This table holds calculated mean nearest-neighbour distance, formation energy and net spin moment per atom of 10 crystals that contain manganese. Method: LDA, program: Quantum ESPRESSO 7.5.

| crystal | structure | mean nearest-neighbour distance (Å) | formation energy (eV/atom) | net moment per atom (μB) |
|---|---|---|---|---|
| MnCr2O4 | I4_1md | 1.95 | -1.979 | 0.0 |
| MnCo2O4 | spinel | 1.90 | -1.483 | 0.0 |
| Sr2MnMoO6 | P4/mmm | 2.05 | -2.783 | 0.3 |
| La2MnRuO6 | Fm-3m | 2.05 | -2.651 | 0.4 |
| La2MnCoO6 | Fm-3m | 2.04 | -2.820 | 0.4 |
| MnAl2Ni | P4/mmm | 2.47 | -0.440 | 0.5 |
| MnFeGe2 | P6/mmm | 2.43 | -0.175 | 0.7 |
| MnAs | Pnma | 2.31 | -0.283 | 0.8 |
| Mn3FeNi12 | P4/mmm | 2.44 | -0.047 | 1.1 |
| MnFeNi6 | P4/mmm | 2.43 | -0.058 | 1.2 |

Mean nearest-neighbour distance ranges from 1.90 Å for MnCo2O4 to 2.47 Å for MnAl2Ni. The net spin moment per atom and the mean nearest-neighbour distance tend to rise together: a larger net spin moment per atom mostly comes with a larger mean nearest-neighbour distance. The trend fails for MnFeNi6 against MnAl2Ni. Net spin moment per atom: 1.2 μB and 0.5 μB. Mean nearest-neighbour distance: 2.43 Å and 2.47 Å. So MnFeNi6 has the larger net spin moment per atom, yet its mean nearest-neighbour distance is smaller. These results say nothing about whether every listed crystal can be made, and some have never existed outside of paper.